This entry recorded the mean nearest-neighbour distance, maximum atomic spin moment and maximum zone-centre phonon frequency without LO shift of 8 crystals that contain sulfur. All values were calculated at the PBE level with VASP.

```
crystal              mean nearest-neighbour distance (Å)  max. spin moment of an atom (μB)  max. phonon at Γ, no LO shift (cm⁻¹)
Eu2TeS (P4/mmm)                                    3.109                              6.60                                153.68
MnCdS2 (R3m)                                       2.455                              4.33                                291.73
NdS (rock salt)                                    2.891                              3.20                                241.61
CrAgS2 (R3m)                                       2.412                              2.89                                362.27
CoSO4 (Cmcm)                                       1.575                              2.64                               1110.69
ErS (rock salt)                                    2.785                              2.31                                242.12
MoSO (half-Heusler)                                2.393                              1.77                                385.08
Na5CoSO2 (P4/mmm)                                  2.210                              1.76                                729.60
```

A larger mean nearest-neighbour distance mostly went together with a larger maximum atomic spin moment. Compared with CrAgS2, ErS had a larger mean nearest-neighbour distance, 2.785 Å against 2.412 Å, but a smaller maximum atomic spin moment, 2.31 μB against 2.89 μB, contrary to the tendency. Another exception was found for MoSO and CoSO4. Although MoSO had the larger mean nearest-neighbour distance, at 2.393 Å compared with 1.575 Å for CoSO4, its maximum atomic spin moment (1.77 μB) was smaller than that of CoSO4 (2.64 μB).